SevenNet calculations with SevenNet-0 supplied the elastic constant C13, elastic constant C33 and maximum zone-centre phonon frequency without LO shift of the 14 crystals of space group R-3m tabulated below.

| crystal | C13 (GPa) | C33 (GPa) | max. phonon at Γ, no LO shift (cm⁻¹) |
|---|---|---|---|
| BaPbBr2F2 | 22 | 35.45 | 209.96 |
| In2TeO | 40 | 58.51 | 142.85 |
| KAsO2 | 53 | 126.37 | 366.52 |
| AlAu | 110 | 202.81 | 240.25 |
| Zr3Mo2 | 130 | 158.80 | 176.74 |
| Na2V3Cl8 | 13 | 36.50 | 255.42 |
| Ni3Ir | 147 | 432.58 | 286.45 |
| InAg3O2 | 54 | 94.49 | 452.76 |
| Fe2Co3Pd3 | 134 | 286.53 | 227.61 |
| CoNiPt4Ru2 | 206 | 385.09 | 180.66 |
| V3Mo2 | 204 | 278.89 | 201.07 |
| Au2ClO3 | 66 | 125.13 | 511.84 |
| NaAg4P2 | 33 | 46.05 | 192.68 |
| TaNb4N5 | 213 | 247.58 | 600.85 |

Of the crystals listed, TaNb4N5 has the highest maximum zone-centre phonon frequency without LO shift, 600.85 cm⁻¹, and In2TeO the lowest, 142.85 cm⁻¹. In this set, the elastic constant C13 does not follow the maximum zone-centre phonon frequency without LO shift in any recognizable way.